For 14 crystals of four elements, the mean nearest-neighbour distance and Poisson's ratio were calculated with PET-OMat-S. The calculations were done in UPET 0.3.1. The table shows the results.

```
crystal	mean nearest-neighbour distance (Å)	Poisson's ratio
Ca6BiSbN2 (Fm-3m)	2.651	0.16
TaMn6Al3As3 (P-6m2)	2.541	0.21
Ti2VCN2 (P-3m1)	2.111	0.23
K3Zn2HgSb3 (R32)	3.026	0.24
Sc2AlInN4 (C2/m)	2.173	0.26
Ti4WCN4 (P3m1)	2.139	0.26
Na2BiSbTe4 (C2/m)	3.160	0.27
Ti2SnPbO6 (Fm-3m)	2.144	0.28
CoNiPdPt (Pm)	2.615	0.28
Mn6Cd2CN (P4/mmm)	2.164	0.34
Hg4Te2SeS (P3m1)	2.728	0.34
ZrInFeAu (P4mm)	2.839	0.35
MgCd2HgS4 (P3m1)	2.536	0.35
LiScCo4Se8 (F-43m)	2.427	0.46
```

Knowing the Poisson's ratio of a crystal in this table does not help much to guess its mean nearest-neighbour distance.